**On the net spin moments per atom of crystals that contain manganese**

Here we turn to 8 crystals that contain manganese. Their net spin moments per atom, as listed in the table, come from calculations with PBE performed in SIESTA. The structures used here are those obtained from a preceding relaxation with PBEsol. Strictly speaking, the mean atomic mass is not an outcome of the calculations but a consequence of the composition given by the formula. Some of the crystals considered here exist only on paper. The calculations say nothing about whether each can be made.

| crystal | structure | net moment per atom (μB) | mean atomic mass (u) |
|---|---|---|---|
| Mn2Ni5Pt | P4/mmm | 1.2 | 74.8 |
| Mn2FeCoNi12 | I4/mmm | 1.2 | 58.1 |
| MnCoNi6 | R-3m | 1.1 | 58.3 |
| MgMnCo2Ag2 | P2_1/m | 0.9 | 68.8 |
| YMnCo | Imma | 0.9 | 67.6 |
| Sr2VMnO6 | P4/mmm | 0.3 | 37.7 |
| RbMnF3 | cubic perovskite | 0.0 | 39.5 |
| MnO | R-3m | 0.0 | 35.5 |

Taken together, the 3 crystals that contain nickel reach a mean net spin moment per atom of 1.2 μB. For the remaining crystals the mean is 0.4 μB. Broadly speaking, net spin moment per atom and mean atomic mass move together: the crystals whose net spin moment per atom is larger mostly show a higher mean atomic mass. A comparison of Mn2FeCoNi12 with MgMnCo2Ag2 runs the other way. With 1.2 μB against 0.9 μB, the net spin moment per atom of Mn2FeCoNi12 is larger, while its mean atomic mass, 58.1 u against 68.8 u, is lower.